### Calculated electron affinity, ionisation energy and band gap for single layers

The electron affinity, ionisation energy and band gap given here for 9 single layers are results of PBE+D3(BJ) calculations carried out with GPAW. All structures had been relaxed with PBE before the values were calculated.

```
crystal    electron affinity (eV)  ionisation energy (eV)  band gap (eV)
Bi4Te3S3                     5.08                   5.554           0.48
GaTe                         3.87                   5.311           1.44
Bi2S3                        5.37                   6.444           1.07
BiSbTe3                      4.21                   5.032           0.82
Cd2PI                        3.70                   4.277           0.58
Bi2Te2S                      4.85                   5.694           0.85
AlInCdSe4                    4.56                   4.969           0.41
AlInCdTe4                    4.31                   4.505           0.20
Ga3TeSe2                     3.88                   5.592           1.71
```

The band gap ranges from 0.20 eV for AlInCdTe4 to 1.71 eV for Ga3TeSe2. Where the band gap is larger, the ionisation energy is usually higher too. An exception is GaTe: its band gap is larger than that of Bi2Te2S (1.44 eV against 0.85 eV), yet its ionisation energy is lower (5.311 eV against 5.694 eV). A further exception is found for BiSbTe3 and Bi4Te3S3: the band gap of BiSbTe3 is larger (0.82 eV against 0.48 eV), yet its ionisation energy is lower than that of Bi4Te3S3 (5.032 eV against 5.554 eV). Crystals that contain cadmium, 3 in number, have a mean band gap of 0.40 eV. For the others the mean is 1.06 eV.